I calculated the density, band gap and mean nearest-neighbour distance of 8 crystals that contain strontium with rVV10 in VASP, and the table below lists the results. The mean atomic mass is fixed by the formula, so it is not part of the calculated results.

\begin{tabular}{lrrrrr}
\hline
crystal & structure & density (g/cm³) & band gap (eV) & mean atomic mass (u) & mean nearest-neighbour distance (Å) \\
\hline
Sr2Bi2Te5 & P-3m1 & 5.9 & 0.0 & 137 & 3.223 \\
SrCaTeS & R3m & 4.0 & 1.4 & 72 & 3.034 \\
SrPbPBr & Pmm2 & 4.1 & 0.2 & 101 & 2.852 \\
SrPbPCl & Pmm2 & 3.9 & 0.3 & 90 & 2.780 \\
SrSi2 & P4\_332 & 3.3 & 0.0 & 48 & 2.701 \\
SrCaHfAlO6 & F-43m & 5.7 & 0.0 & 43 & 2.096 \\
SrTi2PbO6 & P4mm & 6.4 & 1.8 & 49 & 2.079 \\
SrMoGeO6 & P312 & 4.7 & 1.8 & 39 & 2.005 \\
\hline
\end{tabular}

- I get the smallest mean nearest-neighbour distance for SrMoGeO6 (2.005 Å) and the largest mean nearest-neighbour distance for Sr2Bi2Te5 (3.223 Å).
- Crystals with a higher mean atomic mass mostly have a larger mean nearest-neighbour distance as well, though not in every case.
- Compare SrPbPBr and SrCaTeS. The mean atomic mass of SrPbPBr is higher (101 u against 72 u), and still its mean nearest-neighbour distance is smaller (2.852 Å against 3.034 Å).